Results for crystals that contain tin: density and minimum direct gap

Here are 9 crystals that contain tin with their density and minimum direct gap, calculated with PBE+U using VASP 6.6.1.

```
crystal            structure  density (g/cm³)  minimum direct gap (eV)
BaZr2SnO6             P4/mmm              6.0                      3.1
Ti2SnPb3O9            P4/mmm              8.3                      2.4
BaTi2SnO6             P4/mmm              5.7                      2.1
SnPbO3      cubic perovskite              8.8                      2.0
ZrSnO3      cubic perovskite              5.9                      1.8
SrSn2PbO6               Pmm2              7.4                      1.7
TiSnO3      cubic perovskite              5.7                      1.5
SnO2                P4_2/nmc              7.0                      0.8
BaAl2SnO6                R32              5.9                      0.3
```

- Take BaZr2SnO6 and ZrSnO3. Their density is almost equal (6.0 g/cm³ against 5.9 g/cm³), while their minimum direct gap differs clearly (3.1 eV against 1.8 eV).
- As far as this table goes, knowing the density tells you little about the minimum direct gap.
- Averaged over the 3 crystals that contain lead, the density comes to 8.2 g/cm³. For the rest it is 6.0 g/cm³.

Whether all of these crystals can be made is not something these calculations tell us. Some are known only on paper.